Density of states near the Fermi level and substitution energy of vanadium-doped crystals, calculated values

For 6 vanadium-doped crystals, we calculated the density of states near the Fermi level and substitution energy with PBEsol, using Quantum ESPRESSO. The results are given below.

```
crystal	crystal structure	defect	DOS within 0.4 eV of the Fermi level (states/eV per atom)	substitution energy (eV)
TaWMoN3	P3m1	V-doped, cell of 24 atoms	0.454	-2.41
HfTiC	Cmmm	V-doped, cell of 24 atoms	0.590	0.32
TiMoCN	P3m1	V-doped, cell of 36 atoms	0.651	-0.74
Cr3Si	Pm-3n	V-doped, cell of 32 atoms	0.663	-0.36
Zr3O	P6_322	V-doped, cell of 24 atoms	0.716	1.22
TaRu3	Cu3Au type	V-doped, cell of 32 atoms	1.077	0.49
```

The substitution energy mostly increases together with the density of states near the Fermi level. Compared with V-doped HfTiC, V-doped TiMoCN has a higher density of states near the Fermi level (0.651 states/eV per atom against 0.590 states/eV per atom) but a lower substitution energy (-0.74 eV against 0.32 eV), contrary to the trend. Values of the substitution energy lie between -2.41 eV, for V-doped TaWMoN3, and 1.22 eV, for V-doped Zr3O. The defects carry no charge, and their energies assume exchange of atoms with the pure elements.